Calculated density and minimum direct gap of crystals that contain potassium

Calculations with PBEsol in SIESTA 5.4.2 were carried out for 16 crystals that contain potassium, and the resulting density and minimum direct gap are collected below.

```
crystal,density (g/cm³),minimum direct gap (eV)
K2TaNbO6 (Pmm2),5.9,1.89
KZn4As3 (P4/mmm),5.2,0.31
K2BiSbO6 (R3),5.1,1.56
K2HfF6 (C2/c),4.8,6.60
KLaO2 (R-3m),4.8,3.72
K2PdO2 (Immm),4.3,1.36
K2CuSbBr6 (Fm-3m),3.9,1.51
KIO3 (P2_1/m),3.8,2.70
K2PtCl6 (Fm-3m),3.6,1.53
K2AgBiCl6 (Fm-3m),3.3,2.69
K2NaNb3S9 (P3m1),3.2,0.32
KZr2AlO6 (Amm2),3.2,3.59
K3NbO8 (I-42m),3.2,2.80
K4HgP2 (R-3m),2.9,1.15
KLiSe (P4/nmm),2.9,2.69
KMgSb (P6_3mc),2.6,0.58
```

The density is highest for K2TaNbO6, with 5.9 g/cm³, and lowest for KMgSb, with 2.6 g/cm³. Within this set, the density cannot be inferred from the minimum direct gap, as no clear relation between them is seen. For K2BiSbO6 (1.56 eV) and K2PtCl6 (1.53 eV), the minimum direct gap is nearly the same, whereas the density is 5.1 g/cm³ for the former and 3.6 g/cm³ for the latter. Calculations of this kind do not show whether all of these crystals can be made, and some of them exist only on paper.